Calculated values of elastic constant C33, longitudinal speed of sound and elastic constant C13 follow for 10 crystals that contain strontium. Method: PET-OMAD-S. Program: UPET. The mean atomic mass is not a calculated result. It follows from the formula.

```
crystal    structure  C33 (GPa)  longitudinal speed of sound (km/s)  C13 (GPa)  mean atomic mass (u)
SrAl2H2        P-3m1      45.83                               5.441      20.12                    29
SrGa2P2     P6_3/mmc     121.85                               5.215      26.64                    58
BaSrHf2O6     P4/mmm     339.55                               6.079      76.76                    68
SrSi2Sn2       P-3m1      65.67                               4.038      24.24                    76
Sr5Br8Cl2       P4/n      35.64                               3.341      18.63                    77
SrAs           P-62m      61.94                               3.965      26.88                    81
BaSrIN           R3m      70.65                               3.524      22.44                    91
BaSrAsI          R3m      35.38                               3.052      16.79                   107
SrAu2Si2      I4/mmm     156.48                               4.044      73.90                   108
Sr2CaBi2       P-3m1      38.56                               2.865      20.12                   127
```

In most cases, a higher longitudinal speed of sound goes with a lower mean atomic mass. An exception: SrAu2Si2 has a higher longitudinal speed of sound than Sr5Br8Cl2 (4.044 km/s, 3.341 km/s), but a higher mean atomic mass (108 u, 77 u). The longitudinal speed of sound ranges from 2.865 km/s for Sr2CaBi2 to 6.079 km/s for BaSrHf2O6. Whether each of these crystals can actually be made is not shown by these calculations. Some are known only on paper.